# Computed Young's modulus, density, entropy at 298 K and longitudinal speed of sound, crystals that contain titanium

The table lists the Young's modulus, density, entropy at 298 K and longitudinal speed of sound of 13 crystals that contain titanium, calculated with PET-OMAD-S in UPET.

| crystal | structure | Young's modulus (GPa) | density (g/cm³) | entropy at 298 K (J/(K·mol of atoms)) | longitudinal speed of sound (km/s) |
|---|---|---|---|---|---|
| PbTiO3 | P4mm | 108.00 | 7.97 | 25 | 4.08 |
| ZrTiO4 | I4_1/amd | 150.64 | 4.62 | 19 | 7.61 |
| TiNiRuSi2 | I-4m2 | 165.19 | 6.39 | 26 | 6.41 |
| HfTi3Ni4Sn4 | P-43m | 177.91 | 8.27 | 30 | 5.20 |
| TiSi2C3 | I-4m2 | 202.30 | 3.46 | 12 | 9.23 |
| TiCoSi | Pnma | 239.95 | 5.91 | 23 | 7.16 |
| Ba2TiNbO6 | Fm-3m | 257.44 | 6.49 | 21 | 6.88 |
| Ti3Ru2Os | P-3m1 | 278.35 | 10.46 | 27 | 5.87 |
| TiB | Pnma | 378.98 | 4.68 | 14 | 9.29 |
| TiTa2C3 | Immm | 414.70 | 11.64 | 19 | 6.56 |
| TiTa3C4 | Pm-3m | 416.93 | 12.40 | 19 | 6.42 |
| TiO | NiAs type | 422.23 | 5.70 | 16 | 9.08 |
| HfTiB4 | Pmmm | 506.44 | 8.19 | 12 | 8.05 |

Sorting by longitudinal speed of sound shows a tendency: a higher longitudinal speed of sound is usually paired with a lower entropy at 298 K. TiCoSi departs from the tendency relative to TiTa3C4: a higher longitudinal speed of sound (7.16 km/s against 6.42 km/s) with a higher entropy at 298 K (23 J/(K·mol of atoms) against 19 J/(K·mol of atoms)).